Crystals that contain arsenic: mean nearest-neighbour distance and formation energy

The following table collects mean nearest-neighbour distance and formation energy for 9 crystals that contain arsenic. These are calculated values, obtained with PET-OMAD-S using UPET. We should keep in mind that the mean atomic mass is taken from the formula. It is not a calculated result.

```
crystal,mean nearest-neighbour distance (Å),formation energy (eV/atom),mean atomic mass (u)
Al7GaAs6P2 (Imm2),2.42,-0.44,48.13
Ga3In2AsN6 (P3m1),1.99,-0.07,49.81
Al2In6AsN7 (Cm),2.08,-0.20,57.24
Ga3As2P (Pmm2),2.40,-0.34,65.00
Ga7SbAs5P (R3m),2.44,-0.28,72.53
In5As2P3 (R3m),2.57,-0.20,81.69
TiAsTe (Immm),2.70,-0.75,83.46
In8Sb3As2P3 (Pm),2.61,-0.12,95.41
TaAs (P6_3/mmc),2.53,0.13,127.94
```

The mean nearest-neighbour distance ranges from 1.99 Å for Ga3In2AsN6 to 2.70 Å for TiAsTe. There is a tendency in the table for the mean atomic mass to be higher where the mean nearest-neighbour distance is larger. Al7GaAs6P2 and Al2In6AsN7 are one example that goes against this tendency. Al7GaAs6P2 has the larger mean nearest-neighbour distance (2.42 Å against 2.08 Å), but its mean atomic mass is lower: 48.13 u against 57.24 u. A further exception is TiAsTe compared with TaAs: its mean nearest-neighbour distance is larger (2.70 Å against 2.53 Å), yet its mean atomic mass is lower (83.46 u against 127.94 u).